### Lattice parameter b and volume per atom computed for a set of crystals of space group Fddd that contain sulfur

We calculated the lattice parameter b and volume per atom of 9 crystals of space group Fddd that contain sulfur with PET-MAD-S 1.6. The runs were done in UPET 0.3.1. The table below collects the results.

```
crystal      b (Å)  volume per atom (Å³)
K2TaAgS4   13.2968                  27.9
K2VAgS4    13.0367                  26.1
K2LiVS4    12.7946                  25.7
K2AgSbS4   13.4245                  28.8
Cs2TaAgS4  14.1595                  33.0
Na2SO4      9.7026                  12.4
K2NbAgS4   13.3478                  27.9
Rb2TaAgS4  13.6512                  30.1
Rb2Pd3S4   10.8490                  25.0
```

In most cases, the crystals with a larger lattice parameter b also have a larger volume per atom. Among these crystals, the lattice parameter b is largest for Cs2TaAgS4 (14.1595 Å). It is smallest for Na2SO4 (9.7026 Å). We separate the 6 crystals that contain silver from the rest. Their mean lattice parameter b is 13.4861 Å, against 11.1154 Å for the others.